Table of change in volume per atom, distance to the site's neighbours and substitution energy for point defects in crystals that contain osmium

Using UPET 0.3.1, I obtained the change in volume per atom, distance to the site's neighbours and substitution energy of 7 point defects in crystals that contain osmium at the PET-OMAD-S level. These calculated values are listed in the table.

```
crystal    crystal structure                      defect  change in volume (%)  mean distance to neighbours (Å)  substitution energy (eV)
Li2PtOsO6                R-3   V-doped, cell of 40 atoms                −1.513                           1.8664                     −4.42
LuOs3B2               P6/mmm  Pt-doped, cell of 36 atoms                 0.240                           2.2140                     −0.88
AgOsS3                   R3c  Ru-doped, cell of 30 atoms                −0.138                           2.3761                     −0.48
V6OsGe                  Pm-3  As-doped, cell of 32 atoms                −0.132                           2.6314                     −0.42
LiOsO3                  R-3c  Bi-doped, cell of 40 atoms                 3.128                           2.2169                      0.94
CuOsO3                  R-3c  Au-doped, cell of 40 atoms                 1.489                           2.1098                      2.56
Li2NbOsO6                 R3  Pd-doped, cell of 40 atoms                 1.426                           2.1173                      4.60
```

At 4.60 eV, the substitution energy of Pd-doped Li2NbOsO6 is the highest in the table. The lowest substitution energy, −4.42 eV, belongs to V-doped Li2PtOsO6. The change in volume per atom and the substitution energy broadly go together in this table. A larger change in volume per atom usually comes with a higher substitution energy. An exception is Bi-doped LiOsO3: its change in volume per atom of 3.128 % is larger than that of Pd-doped Li2NbOsO6 (1.426 %), but its substitution energy is lower, 0.94 eV compared with 4.60 eV. All defects are neutral, and their energies refer to atoms exchanged with the pure elements.